# Calculated band gaps for a set of crystals of space group I4/mmm that contain oxygen

I calculated the band gaps of 15 crystals of space group I4/mmm that contain oxygen with HSE06@PBE in GPAW 26.7.0. The results are in the table. The structures used here were relaxed beforehand with PBEsol. The mean atomic mass in the table is not a calculated result. It follows from the formula.

| crystal | mean atomic mass (u) | band gap (eV) |
|---|---|---|
| Ca4P2O | 34.0 | 2.2 |
| K2Na2Br2O | 42.9 | 2.7 |
| Ca4As2O | 46.6 | 2.1 |
| Zr2HfO6 | 50.8 | 5.4 |
| BaLi2Ta2O7 | 52.1 | 4.0 |
| Ca4Sb2O | 60.0 | 1.7 |
| Ba2ZrO4 | 61.4 | 5.0 |
| K2HgO2 | 62.2 | 3.6 |
| Ba2SnO4 | 65.3 | 4.3 |
| Ba4HfSnPb2O12 | 72.6 | 1.6 |
| Sr4As2O | 73.8 | 1.9 |
| Ca4Bi2O | 84.9 | 1.6 |
| CsAgO | 85.6 | 3.0 |
| La2TeO2 | 87.5 | 3.0 |
| CsAuO | 115.3 | 2.6 |

With one element replaced by the next down its group, the band gap falls throughout: Ca4P2O 2.2 eV, Ca4As2O 2.1 eV, Ca4Sb2O 1.7 eV, Ca4Bi2O 1.6 eV. Sorting by band gap does not sort the mean atomic mass in any recognizable way. The mean band gap is 1.9 eV for the 4 crystals that contain calcium and 3.4 eV for the remainder.